So far, 6 point defects in crystals that contain magnesium have been calculated with SevenNet-l3i5 in SevenNet 0.13.0, and their defect formation energy and maximum shift of a host atom are listed in the table.

```
crystal,crystal structure,defect,defect formation energy (eV),max. shift of a host atom (Å)
MgTe,wurtzite,"Li interstitial, cell of 37 atoms",-0.5,0.1
MgBeO2,P3m1,"Be-on-Mg antisite, cell of 36 atoms",-0.5,0.2
Mg3Sb2P4,P-43m,"Sb vacancy (site 2 of 2), cell of 35 atoms",-0.5,0.1
Mg2Zn4Te3Se3,P3m1,"Mg interstitial, cell of 37 atoms",0.7,2.7
MgZnO2,P3m1,"Zn-on-Mg antisite (site 2 of 2), cell of 32 atoms",2.4,0.0
Mg2Zn3O5,R3m,"Zn vacancy (site 3 of 3), cell of 29 atoms",5.3,0.3
```

Here, maximum shift of a host atom seems unrelated to defect formation energy. For the rest of the table the mean maximum shift of a host atom is 0.1 Å, whereas the 3 crystals that contain zinc average 1.0 Å. In these results, defects are neutral and energies refer to atoms exchanged with the pure elements.